Computed change in volume per atom and substitution energy of point defects in crystals that contain manganese

The table lists the change in volume per atom and substitution energy of 10 point defects in crystals that contain manganese, which we calculate with MACE-MPA-0 in MACE.

| crystal | crystal structure | defect | change in volume (%) | substitution energy (eV) |
|---|---|---|---|---|
| Mn3Ga | Fm-3m | Ti-doped, cell of 32 atoms | 0.897 | -1.065 |
| MnAl6 | Cmcm | Ru-doped, cell of 28 atoms | 1.344 | -1.002 |
| MnAl2Cu | P4/mmm | Ni-doped, cell of 32 atoms | -0.596 | -0.898 |
| MnZn | CsCl type | Al-doped, cell of 32 atoms | -0.283 | -0.550 |
| MnB2 | P6/mmm | Zr-doped, cell of 24 atoms | 10.707 | -0.489 |
| MnS | R-3m | Se-doped, cell of 28 atoms | 1.731 | 0.436 |
| Mn2Ni3Pd3 | P-4m2 | Cu-doped, cell of 32 atoms | -0.569 | 0.498 |
| MnGaCo2 | Heusler | Cu-doped, cell of 32 atoms | 0.024 | 0.868 |
| MgMnTe2 | P-4m2 | In-doped, cell of 32 atoms | 0.408 | 1.228 |
| MnAlCoSi | F-43m | Bi-doped, cell of 32 atoms | 4.677 | 4.122 |

The substitution energy does not follow the change in volume per atom in any clear way across these crystals. Among the crystals, Bi-doped MnAlCoSi reaches the highest substitution energy with 4.122 eV, while Ti-doped Mn3Ga shows the lowest substitution energy with -1.065 eV.